Table of formation energy and mean nearest-neighbour distance for crystals of space group Pmmn

The table lists the formation energy and mean nearest-neighbour distance of 11 crystals of space group Pmmn, calculated with PBEsol in VASP. Unlike the other columns, the mean atomic mass needs no calculation beyond the formula.

| crystal | formation energy (eV/atom) | mean nearest-neighbour distance (Å) | mean atomic mass (u) |
|---|---|---|---|
| CrAl2N3 | −1.08 | 2.0137 | 25 |
| MgCdO2 | −1.89 | 2.1456 | 42 |
| MgSnO2 | −1.78 | 2.1480 | 44 |
| LiTa3O8 | −2.79 | 1.8657 | 56 |
| VNi3 | −0.27 | 2.4531 | 57 |
| PdSi | −0.59 | 2.4937 | 67 |
| K3AuGe4 | −0.26 | 2.8309 | 76 |
| CoCu2Sn | 0.05 | 2.5560 | 76 |
| KAgBr2 | −1.08 | 2.8756 | 77 |
| Rb3AuGe4 | −0.26 | 2.8844 | 93 |
| Cs3AuGe4 | −0.29 | 2.9449 | 111 |

Where the mean atomic mass is higher, the mean nearest-neighbour distance is mostly larger too. Compare LiTa3O8 with MgCdO2: mean atomic mass 56 u against 42 u, mean nearest-neighbour distance 1.8657 Å against 2.1456 Å. The mean atomic mass of LiTa3O8 is higher, yet its mean nearest-neighbour distance is smaller.